The table below lists the distance to the site's neighbours and change in volume per atom of 14 point defects in crystals that contain iridium, all calculated with PET-OMat-S in UPET 0.3.1.

| crystal | crystal structure | defect | mean distance to neighbours (Å) | change in volume (%) |
|---|---|---|---|---|
| PdIrGe | P4/nmm | Co-doped, cell of 24 atoms | 2.694 | −1.558 |
| YIr2 | cubic Laves | Co-doped, cell of 24 atoms | 2.611 | −1.103 |
| MgAl2Ir | Heusler | Cu-doped, cell of 32 atoms | 2.571 | −1.091 |
| IrRu4 | P-3m1 | 4.17% Mn | 2.666 | −0.588 |
| TaCo2Ir | P4/mmm | 12.5% Ti | 2.632 | −0.551 |
| PaIr3 | P4/mmm | Ni-doped, +2.4% biaxial strain in the (001) plane, cell of 32 atoms | 2.881 | −0.388 |
| ZrHf4Ti2IrSi8 | Pm | Ni-doped, cell of 32 atoms | 2.631 | −0.320 |
| Ba2IrO4 | I4/mmm | Fe-doped, cell of 35 atoms | 2.066 | 0.042 |
| Cr3Fe3Ir2 | P-6m2 | Ni-doped, cell of 24 atoms | 2.562 | 0.094 |
| TaCo4Ir | F-43m | Fe-doped, cell of 24 atoms | 2.352 | 0.237 |
| IrSi | Pnma | Ga-doped, cell of 32 atoms | 2.633 | 0.261 |
| Co5Ir5Ru2 | P3m1 | 20% Pt | 2.679 | 0.847 |
| Mn2IrGe | F-43m | 12.5% Sb | 2.641 | 1.742 |
| NiIrSi2 | Pmn2_1 | 25% Pt | 2.659 | 2.440 |

No clear trend links the distance to the site's neighbours to the change in volume per atom in this set of results. The distance to the site's neighbours is largest for Ni-doped PaIr3, at 2.881 Å, and smallest for Fe-doped Ba2IrO4, at 2.066 Å.